For 10 point defects in crystals that contain zinc I computed the defect formation energy and maximum atomic spin moment using PBEsol as implemented in GPAW 26.7.0. The values are collected below.

```
crystal	crystal structure	defect	defect formation energy (eV)	max. spin moment of an atom (μB)
Zn11Co2	I-43m	Zn vacancy (site 2 of 3), cell of 25 atoms	0.9	0.406
ZnS	I-4m2	H interstitial, −1% biaxial strain in the (001) plane, cell of 33 atoms	2.4	0.192
ZnCr2O4	spinel	Cr vacancy, cell of 27 atoms	3.1	2.642
Mg2ZnO3	Immm	Zn vacancy, +1.5% biaxial strain in the (001) plane, cell of 29 atoms	4.9	0.113
Mg3ZnO4	C2/m	Zn vacancy, cell of 31 atoms	5.2	0.098
MgZnO2	P3m1	Zn vacancy (site 1 of 3), cell of 35 atoms	5.7	0.242
MgZn2O3	I-4m2	Zn vacancy, cell of 29 atoms	5.9	0.185
MgZnCdO3	Cm	Mg vacancy, +1% biaxial strain in the (11-20) plane, cell of 23 atoms	7.4	0.132
ZnAlInO4	Imma	In vacancy, cell of 27 atoms	7.9	0.237
Mg2ZnCdO4	P3m1	Mg vacancy (site 2 of 2), cell of 31 atoms	8.0	0.211
```

The maximum atomic spin moment ranges from 0.098 μB for the Zn vacancy in Mg3ZnO4 to 2.642 μB for the Cr vacancy in ZnCr2O4. Knowing the defect formation energy of a crystal in this table tells me little about its maximum atomic spin moment. Averaged over the 6 crystals that contain magnesium, the maximum atomic spin moment is 0.164 μB. For the rest it is 0.869 μB.